The table below lists the Young's modulus and formation energy of 6 crystals of space group I-42d, calculated with PET-OMat-S in UPET.

| crystal | Young's modulus (GPa) | formation energy (eV/atom) |
|---|---|---|
| LiInTe2 | 23.44 | −0.65 |
| In2GeTe | 47.27 | −0.16 |
| LiGaTe2 | 36.51 | −0.64 |
| LiAlTe2 | 34.59 | −0.73 |
| BeSiAs2 | 133.29 | −0.22 |
| CuGeP2 | 58.12 | −0.06 |

Where the formation energy is higher, the Young's modulus is in most cases higher too. For LiInTe2 and LiAlTe2, the tendency is reversed. Although LiInTe2 has the higher formation energy (−0.65 eV/atom against −0.73 eV/atom), its Young's modulus of 23.44 GPa is lower than that of LiAlTe2, 34.59 GPa. Among these crystals, the highest formation energy belongs to CuGeP2, at −0.06 eV/atom, and the lowest to LiAlTe2, at −0.73 eV/atom.